**Table of minimum direct gap, density and volume per atom, crystals that contain oxygen**

Calculated values (PBE, GPAW) of the minimum direct gap, density and volume per atom are tabulated for 9 crystals that contain oxygen.

| crystal | minimum direct gap (eV) | density (g/cm³) | volume per atom (Å³) |
|---|---|---|---|
| Si3SnO8 (P3) | 3.4 | 2.5 | 18.001 |
| YCuO2 (P6_3/mmc) | 2.6 | 4.9 | 15.602 |
| BaSrCaMgSn2O8 (P3m1) | 2.1 | 5.0 | 15.518 |
| BaCaYNbO6 (F-43m) | 3.0 | 5.1 | 14.870 |
| Lu3InO6 (Pm) | 2.1 | 8.5 | 14.346 |
| CdTiO3 (R-3) | 3.0 | 5.7 | 12.190 |
| Na2TaNbO6 (R-3) | 2.3 | 5.7 | 12.156 |
| HfTi3O8 (P2/m) | 2.0 | 5.5 | 11.226 |
| SiGe3O8 (P2) | 2.1 | 5.7 | 9.148 |

The density of Lu3InO6, 8.5 g/cm³, is the highest density in the table. At the other end stands Si3SnO8 with 2.5 g/cm³. Crystals with a higher density mostly have a smaller volume per atom. Against the tendency, the volume per atom of Lu3InO6 is larger than that of HfTi3O8 (14.346 Å³ against 11.226 Å³), although Lu3InO6 has the higher density (8.5 g/cm³ against 5.5 g/cm³). The higher density of Lu3InO6 compared with HfTi3O8, despite its larger volume per atom, follows from the mean atomic mass, which is 74 u for Lu3InO6 against 38 u for HfTi3O8. Density being mean atomic mass divided by volume per atom, this explains it.